### Table of minimum direct gap, density and mean nearest-neighbour distance, crystals of two elements

This table covers 8 crystals of two elements. The columns give minimum direct gap, density and mean nearest-neighbour distance, calculated with rev-vdW-DF2 in VASP. The mean atomic mass comes from the formula, not from the calculations.

<table>
<tr><th>crystal</th><th>structure</th><th>mean atomic mass (u)</th><th>minimum direct gap (eV)</th><th>density (g/cm³)</th><th>mean nearest-neighbour distance (Å)</th></tr>
<tr><td>HO</td><td>P4_12_12</td><td>8.5</td><td>4.247</td><td>1.9</td><td>1.012</td></tr>
<tr><td>As2O3</td><td>Fd-3m</td><td>39.6</td><td>4.054</td><td>4.0</td><td>1.835</td></tr>
<tr><td>Lu2O3</td><td>C2/m</td><td>79.6</td><td>3.726</td><td>10.1</td><td>2.183</td></tr>
<tr><td>GeF2</td><td>rutile</td><td>36.9</td><td>3.052</td><td>3.9</td><td>2.217</td></tr>
<tr><td>MgC2</td><td>rutile</td><td>16.1</td><td>2.865</td><td>2.1</td><td>1.553</td></tr>
<tr><td>ZrSe2</td><td>CdI2 type</td><td>83.1</td><td>1.000</td><td>5.5</td><td>2.696</td></tr>
<tr><td>GaSe</td><td>P-6m2</td><td>74.3</td><td>0.655</td><td>5.0</td><td>2.469</td></tr>
<tr><td>SnSe</td><td>Cmcm</td><td>98.8</td><td>0.312</td><td>6.1</td><td>2.741</td></tr>
</table>

The mean nearest-neighbour distance is largest for SnSe (2.741 Å) and smallest for HO (1.012 Å). Crystals with a larger mean nearest-neighbour distance mostly have a higher mean atomic mass as well.

Compare GeF2 and As2O3. For GeF2, the mean nearest-neighbour distance is 2.217 Å, for As2O3 it is 1.835 Å. So the mean nearest-neighbour distance of GeF2 is larger. But the mean atomic mass of GeF2, 36.9 u, is lower than that of As2O3, 39.6 u. Compare Lu2O3 and GeF2. The mean nearest-neighbour distance is 2.183 Å and 2.217 Å, nearly equal. The mean atomic mass is 79.6 u and 36.9 u, clearly different.